Densities for a set of crystals of space group Amm2

The following 18 crystals of space group Amm2 are listed with their densities, as calculated with SevenNet-0 in the program SevenNet 0.13.0. Unlike the other columns, the mean atomic mass is not calculated but taken from the formula of each crystal.

```
crystal	density (g/cm³)	mean atomic mass (u)
PdPt5SiGe2	14.88	139.5
GdY5	5.10	100.3
Ta2WN3	15.06	98.0
Ta2Nb2WMoP6	9.08	84.4
La2Ni5Cu5	8.26	74.1
CdSnP2	4.59	73.3
Zn4TeSe2S	4.97	72.4
NaLaPb2O6	7.16	67.2
BaSrPb2HF7	5.91	64.4
Hf3NbO8	9.33	63.0
ZrHf3O8	9.17	62.9
CsNaTa2O6	7.48	61.4
Ba2ZrTiO6	5.78	51.0
Ti3MoSi8	4.53	38.7
Cd2SeSO8	4.41	38.7
LiYZr2O6	4.30	37.4
SrCa2Ti3O9	4.19	30.4
Be3CuO4	3.81	19.3
```

As a rule, the crystals with the higher mean atomic mass are also those whose density is higher. GdY5 and Hf3NbO8 go against this tendency. The mean atomic mass of GdY5 is higher (100.3 u against 63.0 u), while its density is lower: 5.10 g/cm³ against 9.33 g/cm³. Although its atoms are heavier, GdY5 is the less dense of the two because they take up more room, with a volume per atom of 32.63 Å³ against 11.22 Å³ for Hf3NbO8. Density is the mean atomic mass divided by the volume per atom, so the extra volume accounts for the result. A mean density of 10.54 g/cm³ is found for the 3 crystals that contain tantalum, against 6.43 g/cm³ for all other entries. The density ranges from 3.81 g/cm³ for Be3CuO4 to 15.06 g/cm³ for Ta2WN3.